# Point defects in crystals that contain selenium compared by change in volume per atom and distance to the site's neighbours

Each row gives the calculated change in volume per atom and distance to the site's neighbours of one of 9 point defects in crystals that contain selenium (PBEsol, VASP 6.6.1).

```
crystal      crystal structure                      defect  change in volume (%)  mean distance to neighbours (Å)
Zn3Hg3SeS5                P3m1   B-doped, cell of 36 atoms                −1.501                           1.9912
VTl3Se4                  I-43m                    6.25% As                −1.037                           2.3626
Zn3Cd5Se4S4                 Cm                      20% Ga                −0.839                           2.4217
MgCd5Te3Se3               P3m1   S-doped, cell of 36 atoms                −1.914                           2.5256
Cd3Te2Se                  P3m1  As-doped, cell of 36 atoms                −1.289                           2.5768
Cd4Te3Se                  Amm2                      25% Ga                −0.945                           2.7191
HgCdSe2                  P-4m2                    12.5% Bi                 2.938                           2.7892
Mg2CdSnSe4              P4/mmm                    6.25% Cl                 0.390                           2.8886
Pb2SeS                  P4/nmm                    12.5% As                −0.382                           2.9609
```

At the extremes of change in volume per atom stand HgCdSe2 with 12.5% Bi with 2.938 % and S-doped MgCd5Te3Se3 with −1.914 %. Where the change in volume per atom is larger, the distance to the site's neighbours tends to be larger too. Compare VTl3Se4 with 6.25% As and S-doped MgCd5Te3Se3: the change in volume per atom is −1.037 % against −1.914 %, so larger for VTl3Se4 with 6.25% As, but the distance to the site's neighbours of VTl3Se4 with 6.25% As, 2.3626 Å, is smaller than the 2.5256 Å of S-doped MgCd5Te3Se3. For the 3 crystals that contain tellurium, the change in volume per atom averages −1.383 %. For the others it averages −0.072 %.